This table holds calculated formation energy and density for 9 crystals that contain aluminium. The method was AM05, run in Quantum ESPRESSO 7.5. One column is different: the mean atomic mass is taken from the formula, not from the calculations.

\begin{tabular}{lrrr}
\hline
crystal & mean atomic mass (u) & formation energy (eV/atom) & density (g/cm³) \\
\hline
ScAl3N4 (P-43m) & 23 & -1.326 & 3.307 \\
Sc3AlN4 (Pmmm) & 27 & -1.718 & 4.302 \\
LaAlO3 (P3m1) & 43 & -2.697 & 5.364 \\
AlCo (CsCl type) & 43 & -0.587 & 6.367 \\
TiAlFeCo (F-43m) & 47 & -0.595 & 6.694 \\
AlGaIn2AsP3 (Amm2) & 62 & -0.298 & 4.380 \\
Al4BiAs3 (P3m1) & 68 & -0.207 & 4.488 \\
Al2Ni7Pb2 (P-6m2) & 80 & -0.041 & 9.800 \\
AlRu3 (Pm-3n) & 83 & 0.090 & 10.032 \\
\hline
\end{tabular}

Crystals with a higher formation energy tend to have a higher mean atomic mass as well. The rule is not strict. Compare ScAl3N4 and LaAlO3. ScAl3N4 has the higher formation energy, -1.326 eV/atom against -2.697 eV/atom. But its mean atomic mass, 23 u, is lower than the 43 u of LaAlO3. Of all the crystals here, AlRu3 has the highest formation energy: 0.090 eV/atom. At the other end sits LaAlO3, with -2.697 eV/atom.